## Mean nearest-neighbour distance, density and band gap of crystals that contain aluminium

I calculated the mean nearest-neighbour distance, density and band gap of 12 crystals that contain aluminium with MS0 in VASP 6.6.1, and the table below lists the results.

| crystal | structure | mean nearest-neighbour distance (Å) | density (g/cm³) | band gap (eV) |
|---|---|---|---|---|
| TaAl5Pt2 | I4/mmm | 2.677 | 9.759 | 0.0 |
| NbAl5Pt2 | I4/mmm | 2.602 | 8.440 | 0.0 |
| Al4GeSb2Te | I-42m | 2.558 | 4.042 | 1.5 |
| Al2CuIr | Cmme | 2.537 | 9.753 | 0.0 |
| Al2CuRu | Cmme | 2.531 | 6.909 | 0.0 |
| Al3SbAsP | Imm2 | 2.476 | 3.522 | 1.6 |
| Al2CoCu | Cmme | 2.475 | 6.072 | 0.0 |
| Al2AgAsSe2 | I-4m2 | 2.471 | 4.526 | 1.4 |
| AlSe | I4/mmm | 2.469 | 4.381 | 0.7 |
| AlAgSe2 | I-42d | 2.465 | 4.951 | 1.7 |
| AlGaSe5 | I-4 | 2.454 | 4.523 | 2.1 |
| AlAgS2 | P6_3/mmc | 2.366 | 4.201 | 2.3 |

As a rule, a larger band gap goes with a lower density in this table. An exception I find is AlAgSe2, whose band gap (1.7 eV) is larger than that of AlSe (0.7 eV) while its density (4.951 g/cm³) is higher than that of AlSe (4.381 g/cm³). TaAl5Pt2 has the highest density in the table, 9.759 g/cm³, and Al3SbAsP the lowest, 3.522 g/cm³. The 3 crystals that contain copper have a mean density of 7.578 g/cm³, the others one of 5.372 g/cm³.